Distance to the site's neighbours and change in volume per atom of point defects in crystals that contain strontium

Using VASP, the distance to the site's neighbours and change in volume per atom were calculated at the PBEsol level for 16 point defects in crystals that contain strontium, and the values are summarised in the following table.

```
crystal     crystal structure                                                            defect  mean distance to neighbours (Å)  change in volume (%)
Ba2SrTi3O9               P4mm                                        Nb-doped, cell of 30 atoms                           1.9868                 0.893
SrPd2Ge2               I4/mmm                                                            10% As                           2.5599                -0.060
SrTiO3       cubic perovskite                                        Zr-doped, cell of 35 atoms                           2.0489                 2.688
Sr2TiNbO6              P4/mmm                                                           16.7% N                           1.9998                 0.351
Sr2TiO4                I4/mmm                                        Sc-doped, cell of 35 atoms                           2.0535                 1.922
SrPd2             cubic Laves                                                            25% Ba                           3.2885                 1.313
Sr4PtO6                  R-3c                                        Fe-doped, cell of 44 atoms                           1.9494                -1.012
SrAg4Sb2                 R-3m                                                            25% Cd                           3.1406                 2.072
SrCaSn                   Pnma                                                             25% Y                           3.6122                -4.182
SrSe                   I4/mmm  K-doped, +3% biaxial strain in the (001) plane, cell of 32 atoms                           3.2553                 0.215
SrAl2             cubic Laves                                                          6.25% Ba                           3.4632                 0.443
SrLi2Nb2O7               Cmcm                                        Cl-doped, cell of 24 atoms                           2.4804                 6.133
SrCO3                    R-3c                                        Mg-doped, cell of 40 atoms                           2.1653                -5.790
SrLiSn               P6_3/mmc                                                          8.33% In                           2.9620                 0.284
SrFeO2                 P4/mmm                                        Ga-doped, cell of 32 atoms                           1.9652                 1.023
SrIn2As2             P6_3/mmc                                        Pb-doped, cell of 30 atoms                           2.8301                 1.971
```

SrCaSn with 25% Y shows the largest distance to the site's neighbours (3.6122 Å) and Fe-doped Sr4PtO6 the smallest (1.9494 Å). We find no evident correlation between the change in volume per atom and the distance to the site's neighbours across these crystals. Of the crystals in the table, 8 contain oxygen. Their mean distance to the site's neighbours is 2.0812 Å, whereas the remaining crystals average 3.1390 Å.